For 18 crystals of space group I4/mmm, the band gaps were calculated with HSE06@PBE using GPAW, and the results are collected in the following table. The crystal structures were relaxed beforehand with a different method, PBEsol. The mean atomic mass is derived from the composition given by the formula, not from any calculation.

| crystal | band gap (eV) | mean atomic mass (u) |
|---|---|---|
| SrCa2F6 | 9.3 | 31.31 |
| SiO2 | 7.1 | 20.03 |
| K3BrCl2 | 6.0 | 44.68 |
| Na3BrCl2 | 5.9 | 36.63 |
| Mg2CdPbF8 | 5.2 | 43.35 |
| Sr2ZrO4 | 5.1 | 47.21 |
| Na2Li2I2O | 4.7 | 47.09 |
| SrLi2Ta2O7 | 4.0 | 47.95 |
| RbAgO | 3.0 | 69.78 |
| Cd3Br4F2 | 3.0 | 77.20 |
| KAgO | 3.0 | 54.32 |
| NaAgO | 2.4 | 48.95 |
| Cs4Li2GaInCl12 | 2.2 | 57.77 |
| BaS2 | 2.2 | 67.15 |
| Ag5Cl4F | 1.7 | 70.01 |
| Ag3IBr2 | 1.6 | 101.72 |
| K5Sr2As3 | 0.9 | 59.55 |
| Pb4Se3S | 0.5 | 137.22 |

Crystals with a larger band gap tend to have a lower mean atomic mass, although the relation is not strict. A case that does not fit is that of Cd3Br4F2 and K5Sr2As3. The band gap is 3.0 eV for Cd3Br4F2 and 0.9 eV for K5Sr2As3, and the mean atomic mass is 77.20 u and 59.55 u, so the crystal with the larger band gap here has the higher mean atomic mass. The band gap ranges from 0.5 eV for Pb4Se3S to 9.3 eV for SrCa2F6.